The minimum direct gap, density and mean nearest-neighbour distance of crystals of space group Pmm2

For 13 crystals of space group Pmm2, the minimum direct gap, density and mean nearest-neighbour distance were calculated with r2SCAN using VASP, and the results are collected in the table below.

| crystal | minimum direct gap (eV) | density (g/cm³) | mean nearest-neighbour distance (Å) |
|---|---|---|---|
| HfSnPb2O6 | 3.3 | 9.59 | 2.108 |
| BaHf2SnO6 | 3.6 | 8.23 | 2.153 |
| BaSn2PbO6 | 2.5 | 8.06 | 2.184 |
| ScNbPb2O6 | 2.8 | 7.73 | 2.040 |
| SnPbTe2 | 0.4 | 7.08 | 3.108 |
| LiHf2AlO6 | 3.2 | 6.46 | 1.959 |
| KScHf2O6 | 4.4 | 6.37 | 2.063 |
| Mg2ZnHgTe3S | 1.1 | 5.08 | 2.595 |
| Sc3InN4 | 1.8 | 4.59 | 2.145 |
| LiZr2AlO6 | 2.9 | 4.04 | 1.972 |
| Al2InP3 | 1.9 | 3.28 | 2.397 |
| LiTi2AlO6 | 3.4 | 2.92 | 1.795 |
| Si11Ge | 0.9 | 2.60 | 2.357 |

As a general tendency, rather than a rule, the crystals with a larger minimum direct gap are those with a smaller mean nearest-neighbour distance. BaHf2SnO6 departs from this tendency: its minimum direct gap is larger than that of ScNbPb2O6 (3.6 eV against 2.8 eV), yet its mean nearest-neighbour distance is larger (2.153 Å against 2.040 Å). As one element is replaced by its heavier group neighbours (LiTi2AlO6 3.4 eV, LiZr2AlO6 2.9 eV, LiHf2AlO6 3.2 eV), the minimum direct gap shows no monotonic trend.